### Summary of Young's modulus and maximum zone-centre phonon frequency without LO shift in crystals that contain strontium

For 10 crystals that contain strontium, we calculated the Young's modulus and maximum zone-centre phonon frequency without LO shift with MACE-MPA-0+D3(BJ), using MACE, and collect the results here.

\begin{tabular}{lrrr}
\hline
crystal & structure & Young's modulus (GPa) & max. phonon at Γ, no LO shift (cm⁻¹) \\
\hline
BaSrTi2O6 & Fm-3m & 282.20 & 783 \\
SrCaTi2O6 & Fm-3m & 275.01 & 868 \\
Sr2HfGeO6 & Fm-3m & 263.27 & 804 \\
Sr2ZrHfO6 & P4/m & 237.08 & 765 \\
SrCaZr2O6 & Cmmm & 223.04 & 749 \\
Ba2SrSn3O9 & Cmmm & 215.42 & 723 \\
SrMnSeO6 & P312 & 126.40 & 651 \\
SrCa2S3 & P-3m1 & 96.01 & 313 \\
SrCaPCl & P4/mmm & 74.74 & 229 \\
SrLi4N2 & I4\_1/amd & 70.79 & 765 \\
\hline
\end{tabular}

The highest maximum zone-centre phonon frequency without LO shift in the table belongs to SrCaTi2O6 (868 cm⁻¹), the lowest to SrCaPCl (229 cm⁻¹). On the whole, entries whose Young's modulus is higher also show a higher maximum zone-centre phonon frequency without LO shift.

SrMnSeO6 runs against this trend: its Young's modulus is higher than that of SrLi4N2 (126.40 GPa against 70.79 GPa), yet its maximum zone-centre phonon frequency without LO shift, at 651 cm⁻¹, is lower than the 765 cm⁻¹ of SrLi4N2. Averaged over the 7 entries that contain oxygen, the maximum zone-centre phonon frequency without LO shift is 763 cm⁻¹. For the rest it is 436 cm⁻¹. As with all such calculations, it remains open whether all of these crystals can be made. Several exist only on paper.